The following table gives maximum gap near the Fermi level and defect formation energy for 9 point defects in crystals that contain zinc, as calculated by the unnamed code at the PBEsol level.

```
crystal      crystal structure                                                                                          defect  max. gap near the Fermi level (eV)  defect formation energy (eV)
ZnGa2O4                 spinel                                                                    Zn vacancy, cell of 27 atoms                                 2.4                          6.57
ZnGa2S4                    I-4                                                                     S vacancy, cell of 34 atoms                                 2.2                          2.66
MgZnSn2O6                   R3                                               Zn-on-Sn antisite (site 2 of 2), cell of 40 atoms                                 1.7                          4.29
ZnAl3GaCdO8                R3m                                             O vacancy (next to 3 Al and 1 Zn), cell of 27 atoms                                 1.5                          6.00
KLaZnH6                   P3m1                                                                    La vacancy, cell of 53 atoms                                 1.4                          6.03
Zn2CdTe2S                   Cm                                            Te vacancy (next to 2 Cd and 2 Zn), cell of 35 atoms                                 1.1                          2.11
Zn3CdSe2S2                  Cm  S vacancy (next to 3 Cd and 1 Zn), +2.4% biaxial strain in the (11-20) plane, cell of 31 atoms                                 1.1                          2.69
MgZnCdO3                  P3m1                                               Mg-on-Zn antisite (site 2 of 2), cell of 36 atoms                                 0.4                         -2.40
Mg2ZnCdO4               P4/mmm                                                             Cd-on-Zn antisite, cell of 32 atoms                                 0.3                          0.58
```

The largest value of defect formation energy belongs to the Zn vacancy in ZnGa2O4 (6.57 eV), the smallest to the Mg-on-Zn antisite in MgZnCdO3 (-2.40 eV). A larger maximum gap near the Fermi level mostly goes with a higher defect formation energy. One exception: maximum gap near the Fermi level is 2.2 eV for the S vacancy in ZnGa2S4 and 1.4 eV for the La vacancy in KLaZnH6, while defect formation energy is 2.66 eV for the S vacancy in ZnGa2S4 and 6.03 eV for the La vacancy in KLaZnH6, so the defect formation energy of the S vacancy in ZnGa2S4 is lower despite its larger maximum gap near the Fermi level. Crystals that contain magnesium (3 entries) have a mean defect formation energy of 0.82 eV, the others one of 4.34 eV. Each defect is neutral, and its energy is computed for atoms exchanged with the pure elements.